### Calculated ionisation energy, minimum direct gap and electron affinity of films with (11-20) faces

Below are 18 films with (11-20) faces with their ionisation energy, minimum direct gap and electron affinity, each calculated with PBE using GPAW 26.7.0. A separate method, PBEsol, supplies the relaxed crystal structures used here.

```
crystal,crystal structure,film,ionisation energy (eV),minimum direct gap (eV),electron affinity (eV)
MgCdSe2(11-20),R-3m,3.9 Å,5.32,1.269,4.053
MgTiIn2N4(11-20),P-6m2,3.5 Å,4.13,0.643,3.510
Al2PN(11-20),R3m,6.9 Å,5.25,1.387,3.877
Al2BiAs(11-20),P3m1,6.4 Å,4.53,0.582,4.263
GaInAs2(11-20),P3m1,4.1 Å,5.39,1.724,3.669
Hg2TeSe(11-20),P3m1,11.2 Å,5.11,0.573,4.534
InAlN2(11-20),R3m,6.6 Å,5.28,1.258,4.215
AlGaInAs3(11-20),P3m1,4.1 Å,5.20,1.859,3.467
GaInAsP(11-20),R3m,6.1 Å,5.10,0.596,4.714
Cd3TeSe2(11-20),P3m1,6.6 Å,5.45,1.541,3.913
CaPbS2(11-20),R-3m,8.1 Å,4.41,1.904,2.514
Ca2IN(11-20),R-3m,3.8 Å,3.29,1.429,1.865
AgBiS2(11-20),R-3m,6.2 Å,5.12,0.715,4.407
AlGa2As2P(11-20),P3m1,4.0 Å,5.46,1.923,3.680
Al3Sb2As(11-20),P3m1,10.6 Å,4.79,0.815,4.221
GaTlAsP(11-20),P3m1,6.1 Å,5.14,0.920,4.655
AlGaSbP(11-20),P3m1,8.2 Å,4.91,1.313,3.649
MgZnSe2(11-20),P3m1,6.1 Å,5.94,2.538,3.399
```

At 2.538 eV, the minimum direct gap of MgZnSe2(11-20) is the largest in the table. The smallest minimum direct gap belongs to Hg2TeSe(11-20), with 0.573 eV. The table shows a tendency for the minimum direct gap to be smaller when the electron affinity is larger. One exception involves MgCdSe2(11-20) and MgTiIn2N4(11-20). The electron affinity of MgCdSe2(11-20) (4.053 eV) exceeds that of MgTiIn2N4(11-20) (3.510 eV), while its minimum direct gap (1.269 eV) is larger than that of MgTiIn2N4(11-20) (0.643 eV). MgTiIn2N4(11-20) and AlGaInAs3(11-20) have nearly the same electron affinity (3.510 eV and 3.467 eV) but clearly different minimum direct gaps (0.643 eV and 1.859 eV).